## Computed effective electron mass, formation energy and lattice parameter a for crystals with the spinel structure that contain sulfur

We report here the effective electron mass, formation energy and lattice parameter a of 6 crystals with the spinel structure that contain sulfur, as calculated at the optB88-vdW level in CP2K.

| crystal | electron mass (mₑ) | formation energy (eV/atom) | a (Å) |
|---|---|---|---|
| Ga2CdS4 | 0.092 | −0.7602 | 10.55 |
| In2CdS4 | 0.093 | −0.7911 | 11.05 |
| Al2CdS4 | 0.170 | −1.2199 | 10.38 |
| Y2CdS4 | 0.220 | −1.9450 | 11.27 |
| La2CdS4 | 0.225 | −1.8499 | 11.80 |
| Sc2CdS4 | 0.247 | −1.8537 | 10.81 |

Broadly speaking, the formation energy and the effective electron mass move in opposite directions: where the former is higher, the latter is usually smaller. La2CdS4 and Y2CdS4 depart from this pattern: with −1.8499 eV/atom against −1.9450 eV/atom, La2CdS4 has the higher formation energy, yet its effective electron mass of 0.225 mₑ is larger than the 0.220 mₑ found for Y2CdS4. The series Sc2CdS4 −1.8537 eV/atom, Y2CdS4 −1.9450 eV/atom, La2CdS4 −1.8499 eV/atom differs only in one element, taken successively down a group, but the formation energy shows no monotonic trend along it. Of the crystals considered, Ga2CdS4 has the highest formation energy, at −0.7602 eV/atom, whereas Y2CdS4, at −1.9450 eV/atom, has the lowest.